**Crystals that contain nitrogen: density and mean nearest-neighbour distance**

The table below lists the density and mean nearest-neighbour distance of 14 crystals that contain nitrogen, calculated with MACE-MPA-0 in MACE.

| crystal | density (g/cm³) | mean nearest-neighbour distance (Å) |
|---|---|---|
| In5AsP3N (R3m) | 5.040 | 2.47 |
| Sc4InN5 (R-3m) | 5.129 | 2.27 |
| ZrNb3N4 (Pm-3m) | 7.782 | 2.25 |
| Ta2MoN3 (R32) | 13.029 | 2.21 |
| GaInAsN (Pm) | 5.834 | 2.19 |
| ZrHfTi2Nb2N6 (P3m1) | 8.111 | 2.18 |
| CrWN2 (P3m1) | 11.909 | 2.09 |
| Fe3RhN (Pm-3m) | 8.239 | 2.09 |
| Ti2N (I4_1/amd) | 4.721 | 2.05 |
| YAlN2 (P4/nmm) | 4.888 | 1.97 |
| YAl4InN6 (Cm) | 4.343 | 1.96 |
| Ga2B3P3N2 (Cm) | 3.870 | 1.78 |
| Al2InBN4 (Cm) | 4.630 | 1.77 |
| ScAlBN3 (P3m1) | 3.372 | 1.77 |

A larger mean nearest-neighbour distance mostly goes with a higher density in this table. The trend does not hold for every pair. In5AsP3N has the larger mean nearest-neighbour distance (2.47 Å against 2.09 Å), yet its density is lower than that of CrWN2 (5.040 g/cm³ against 11.909 g/cm³). A further exception is Sc4InN5. Its mean nearest-neighbour distance is larger than that of Fe3RhN (2.27 Å against 2.09 Å), yet its density is lower (5.129 g/cm³ against 8.239 g/cm³).